### Calculated volume per atom and formation energy of crystals that contain arsenic

Calculated values of the volume per atom and formation energy are presented for 16 crystals that contain arsenic. The calculations were carried out with MACE 0.3.16 at the MACE-MPA-0 level.

| crystal | volume per atom (Å³) | formation energy (eV/atom) |
|---|---|---|
| Cd4Cu4AsP3 (P-43m) | 18.8 | 0.09 |
| B5As2P2N (R3m) | 11.5 | -0.09 |
| InAs (Pa-3) | 27.2 | -0.14 |
| GaMoAs (I4mm) | 15.3 | -0.15 |
| Ga2In3As2P3 (R3m) | 25.6 | -0.26 |
| AlGaIn4As6 (P3m1) | 27.6 | -0.28 |
| AlGa4As5 (R3m) | 23.6 | -0.38 |
| Al3In2As3P2 (Cm) | 24.4 | -0.41 |
| K4ZnAs2 (R-3m) | 37.3 | -0.45 |
| TaAs (NiAs type) | 17.2 | -0.46 |
| YAlGa2As4 (Pm) | 26.1 | -0.47 |
| Pt4SbAs7 (R3) | 19.1 | -0.50 |
| TbSnAs (P-6m2) | 24.7 | -0.51 |
| SrCo2AsP (Pmmn) | 17.5 | -0.74 |
| Al3AsN2 (Imm2) | 13.7 | -0.95 |
| Y5ScAs3Te3 (Cm) | 26.4 | -1.49 |

Across the table, the formation energy spans from -1.49 eV/atom in Y5ScAs3Te3 up to 0.09 eV/atom in Cd4Cu4AsP3. No clear relationship between the volume per atom and the formation energy emerges from this table.